## Calculated band gaps of crystals of space group P-4m2

Listed below are the band gaps of 8 crystals of space group P-4m2, as obtained from calculations at the PBEsol level with ABINIT. Prior to these calculations, all structures were relaxed with PBE. The mean atomic mass requires no calculation of the kind reported here, since it is fixed by the chemical formula. It is known that PBEsol usually gives band gaps smaller than those measured.

```
crystal,band gap (eV),mean atomic mass (u)
ZnCuS2,0.0,48.26
ZrHfO4,4.2,55.62
Ge3C,0.0,57.48
CdZnS2,1.2,60.48
Zn2TeS,0.8,72.60
Zn2TeSe,0.8,84.33
InAlSb2,0.2,96.33
PtIrMo6,0.0,120.38
```

The data do not indicate a systematic dependence of the band gap on the mean atomic mass.